**Table: density and density of states near the Fermi level for crystals of space group R-3m**

The table below lists the density and density of states near the Fermi level of 14 crystals of space group R-3m, which I calculated with RPBE in SIESTA 5.4.2.

```
crystal	density (g/cm³)	DOS within 0.2 eV of the Fermi level (states/eV per atom)
Hf2Ti2C3N	9.090	0.148
Hf2Ta3C5	13.440	0.257
Zr2CN	6.742	0.262
LiAu4	14.752	0.283
CuAu4	15.993	0.298
Zr5CN4	6.938	0.324
Zn4GaAuOs2	12.490	0.378
Zn4GaCdOs2	11.090	0.395
MgZn4GaOs2	10.132	0.401
Zn4GaHgOs2	12.319	0.415
WMo	13.954	0.799
Nb2Ru3	10.258	1.185
Ru3W2	14.751	1.216
NiRu	10.385	1.482
```

Knowing the density of a crystal in this table tells us little about its density of states near the Fermi level.